Log entry: minimum direct gap and effective electron mass of crystals of space group P4/nmm

The table below lists minimum direct gap and effective electron mass for 7 crystals of space group P4/nmm, all calculated with GLLB-SC in GPAW 26.7.0. All geometries had been relaxed with r2SCAN before this step.

```
crystal  minimum direct gap (eV)  electron mass (mₑ)
SrClF                     10.093                0.58
BaIF                       6.784                0.47
BaClF                      9.505                0.57
CaCdPF                     2.499                0.30
PbClF                      5.978                0.49
GeClF                      4.751                0.55
ZrSO                       1.840                0.42
```

Roughly speaking, minimum direct gap follows effective electron mass: a larger effective electron mass mostly goes with a larger minimum direct gap. Compare GeClF with BaIF: effective electron mass is 0.55 mₑ and 0.47 mₑ, minimum direct gap is 4.751 eV and 6.784 eV. So GeClF has the larger effective electron mass but the smaller minimum direct gap. Mean minimum direct gap: 7.582 eV for the 4 crystals that contain chlorine, 3.708 eV for all others.